Minimum optical phonon frequency, volume per atom, bulk modulus and Debye temperature for a set of crystals that contain titanium

Here we collect calculated minimum optical phonon frequency, volume per atom, bulk modulus and Debye temperature for 15 crystals that contain titanium. The calculations used SevenNet-0 and were run in SevenNet.

```
crystal     structure  min. optical phonon at Γ (cm⁻¹)  volume per atom (Å³)  bulk modulus (GPa)  elastic Debye temperature (K)
Li7TiO6            R3                              126                  9.33                  76                         616.43
Ti3CrN4          C2/m                               82                  9.38                 236                         678.74
Ti2TaNbN4        Pmm2                               51                 10.26                 311                         557.76
ZrTiNbO6         P3m1                               94                 10.48                 211                         583.00
Zr2Ti2CrN5       Immm                               56                 10.69                 252                         614.68
HfTiSiGeO8      I-4m2                              113                 10.98                 207                         553.61
Ti2NbSnO8        Imm2                               88                 11.62                 185                         570.08
HfTi2NbO8        Cmm2                               75                 11.64                 199                         543.90
MgTiO3           C2/m                              112                 11.94                 110                         559.39
K2TiWO6        P4/mmm                             -321                 12.65                 159                         621.33
BaSrHfTiO6       Pmmm                             -273                 13.60                 165                         523.58
CaTi2PbO6        Pmm2                               76                 13.73                  66                         363.26
Ba2TiPbO6        P4mm                               61                 15.08                  99                         399.51
HfTiNb2Si8         P2                               82                 15.09                 149                         422.16
Ti2N2O         Cmc2_1                              122                 16.49                  43                         380.05
```

Of all the crystals listed, Ti3CrN4 has the highest Debye temperature, at 678.74 K. The lowest value belongs to CaTi2PbO6, at 363.26 K. The Debye temperature and the volume per atom tend to move in opposite directions here: a higher Debye temperature usually comes with a smaller volume per atom.

The trend does not hold for K2TiWO6 and Ti2TaNbN4. The Debye temperature is 621.33 K for K2TiWO6 and 557.76 K for Ti2TaNbN4, while the volume per atom is 12.65 Å³ and 10.26 Å³ respectively, so the volume per atom of K2TiWO6 is larger. With Debye temperatures of 616.43 K and 621.33 K, Li7TiO6 and K2TiWO6 are hardly different in this respect. Their volumes per atom, 9.33 Å³ and 12.65 Å³, are clearly apart. Some entries in the phonon table are negative. Read these as imaginary frequencies, which tell us that the structure in its present form is not stable.